Listed here are 10 point defects in crystals that contain nitrogen with their maximum shift of a host atom and outward shift of the neighbours, calculated at the PET-OMat-S level using UPET.

| crystal | crystal structure | defect | max. shift of a host atom (Å) | mean outward shift of neighbours (Å) |
|---|---|---|---|---|
| Al2GaN3 | P3m1 | Al vacancy (site 2 of 2), cell of 23 atoms | 0.24 | 0.24 |
| BC2N | Pmm2 | B-on-C antisite (next to 2 C and 2 N), cell of 32 atoms | 0.06 | 0.05 |
| ScInN2 | R-3m | N vacancy (next to 6 In), cell of 31 atoms | 0.02 | −0.01 |
| Si3Ge3N8 | Imm2 | Ge-on-Si antisite (6-fold site), cell of 28 atoms | 0.08 | 0.07 |
| Sc3TiN4 | Pm-3m | Ti-on-Sc antisite, cell of 32 atoms | 0.07 | −0.05 |
| Hf2TaNbN4 | P3m1 | N vacancy (next to 3 Hf and 3 Ta), cell of 31 atoms | 0.03 | 0.00 |
| Hf4N3 | R3m | N vacancy (site 1 of 3), cell of 27 atoms | 0.05 | 0.03 |
| ZrHfN2 | P-3m1 | N vacancy (next to 3 Hf and 3 Zr), cell of 31 atoms | 0.04 | 0.03 |
| MgSnN2 | R3m | Mg-on-Sn antisite, cell of 64 atoms | 0.08 | 0.01 |
| Si5GeN8 | Pm | Si-on-N antisite (site 8 of 8), cell of 28 atoms | 0.39 | 0.23 |

The table shows a general trend of larger outward shifts of the neighbours in crystals with larger maximum shifts of a host atom. Compared with the N vacancy in ZrHfN2, the Ti-on-Sc antisite in Sc3TiN4 has a larger maximum shift of a host atom, 0.07 Å against 0.04 Å. Its outward shift of the neighbours, however, is smaller: −0.05 Å for the Ti-on-Sc antisite in Sc3TiN4 and 0.03 Å for the N vacancy in ZrHfN2.